Elastic constant C12 and lattice parameter a in a set of crystals with the fluorite structure that contain fluorine

Here I have collected elastic constant C12 and lattice parameter a for 6 crystals with the fluorite structure that contain fluorine. All values were calculated with PET-OMAD-S, using UPET.

| crystal | C12 (GPa) | a (Å) |
|---|---|---|
| CdF2 | 71.2 | 5.39 |
| CaF2 | 41.7 | 5.42 |
| HgF2 | 85.2 | 5.53 |
| SrF2 | 47.2 | 5.76 |
| PbF2 | 53.6 | 5.90 |
| BaF2 | 49.4 | 6.16 |

There is no clear link between elastic constant C12 and lattice parameter a in this set.